For 15 crystals that contain zinc, the mean nearest-neighbour distance and band gap were calculated with PBE+D3, using CP2K 2026.2. The results are given in the table below. The column of mean atomic mass requires no calculation, as it is determined by the formula.

\begin{tabular}{lrrrr}
\hline
crystal & structure & mean nearest-neighbour distance (Å) & mean atomic mass (u) & band gap (eV) \\
\hline
Li4ZnCdCl8 & F-43m & 2.426 & 34.94 & 4.0 \\
LaZn2 & P6/mmm & 2.860 & 89.89 & 0.0 \\
MgZnO2 & P4/mmm & 2.140 & 30.42 & 1.5 \\
Zn3P2 & Pn-3m & 2.446 & 51.62 & 0.0 \\
Zn4CdTeS4 & R3m & 2.398 & 62.98 & 0.0 \\
MgZnF4 & Cmmm & 2.030 & 27.61 & 4.7 \\
MgZnO2 & R3m & 1.993 & 30.42 & 1.6 \\
Zn2CdSnO4 & P4mm & 2.100 & 53.23 & 0.0 \\
ZnCdBi4S8 & I-4 & 2.560 & 90.73 & 1.1 \\
MgZnSn2O6 & R3 & 2.058 & 42.31 & 1.7 \\
Mg3ZnSe4 & Pm-3m & 2.736 & 56.77 & 0.0 \\
Zn2Au & antifluorite & 2.605 & 109.24 & 0.0 \\
Zn5HgS6 & P3m1 & 2.347 & 59.99 & 0.9 \\
ZnF2 & fluorite & 2.192 & 34.46 & 3.3 \\
ZnPb3S4 & R-3m & 2.835 & 101.90 & 0.2 \\
\hline
\end{tabular}

In most cases, the crystals with a higher mean atomic mass are those with a smaller band gap. The tendency does not hold for every pair. For ZnCdBi4S8, the mean atomic mass is higher than for Zn3P2 (90.73 u and 51.62 u), but the band gap is larger (1.1 eV and 0.0 eV). Similarly, ZnPb3S4 and Zn2CdSnO4 do not conform. The mean atomic mass of ZnPb3S4, 101.90 u, is higher than the 53.23 u of Zn2CdSnO4. Even so, the band gap of ZnPb3S4 (0.2 eV) is larger than that of Zn2CdSnO4 (0.0 eV).